The table below covers 9 crystals that contain sodium. Its columns give the degrees of spin polarisation near the Fermi level. None of these values was measured. They come from PBEsol calculations in VASP 6.6.1. The mean atomic mass is not a calculated result. It follows from the formula. One caution: whether all of these crystals can actually be made is not something these calculations show. Some exist only on paper.

```
crystal     structure  degree of spin polarisation (%)  mean atomic mass (u)
Na2Mn2SbAs       P4mm                               19                  58.8
NaNiTe2          C2/c                               17                  84.2
KNaCoF4          I4mm                              100                  28.1
Na2Mn2AsP        P4mm                               15                  43.6
NaNdTa2O6       Fm-3m                               80                  62.5
Na2Mn2CS         P4mm                               27                  33.3
Na2NiGeO4       P-3m1                               28                  30.2
NaFe2Sb2       I4/mmm                                4                  75.6
NaNiO2       P6_3/mmc                               81                  28.4
```

The degree of spin polarisation near the Fermi level spans a range from 4 % for NaFe2Sb2 to 100 % for KNaCoF4. Crystals with a higher mean atomic mass tend to have a lower degree of spin polarisation near the Fermi level. Compare NaNdTa2O6 with Na2Mn2AsP. The mean atomic mass is 62.5 u for NaNdTa2O6 and 43.6 u for Na2Mn2AsP. By the tendency, you would expect the opposite of what we find: the degree of spin polarisation near the Fermi level of NaNdTa2O6 is higher, 80 % against 15 %. Among the crystals that contain oxygen, 3 in all, the mean degree of spin polarisation near the Fermi level is 63 %. Among the others it is 30 %.